### A table of maximum atomic spin moment and defect formation energy for point defects in crystals that contain oxygen

We calculated the maximum atomic spin moment and defect formation energy of 6 point defects in crystals that contain oxygen with r2SCAN in GPAW 26.7.0 and list the results below.

| crystal | crystal structure | defect | max. spin moment of an atom (μB) | defect formation energy (eV) |
|---|---|---|---|---|
| AgReO4 | I4_1/a | Ag vacancy, cell of 47 atoms | 0.115 | 1.83 |
| HfTiO4 | P2_1 | Hf vacancy, cell of 23 atoms | 0.521 | 15.83 |
| BAsO4 | I-4 | B-on-As antisite, cell of 30 atoms | 0.303 | 0.85 |
| MgTiO3 | C2/m | O vacancy (3-fold site), cell of 29 atoms | 0.532 | 6.53 |
| MgV2O6 | C2/m | V vacancy, cell of 26 atoms | 0.648 | 11.73 |
| Al2O3 | R3m | Al vacancy (5-fold site), cell of 34 atoms | 0.380 | 3.98 |

The Hf vacancy in HfTiO4 has the highest defect formation energy in the table, at 15.83 eV, and the B-on-As antisite in BAsO4 the lowest, at 0.85 eV. Crystals with a larger maximum atomic spin moment tend to have a higher defect formation energy as well. One departure from this trend concerns the B-on-As antisite in BAsO4 and the Ag vacancy in AgReO4. Although the maximum atomic spin moment of the B-on-As antisite in BAsO4 is larger (0.303 μB versus 0.115 μB), its defect formation energy is lower (0.85 eV versus 1.83 eV).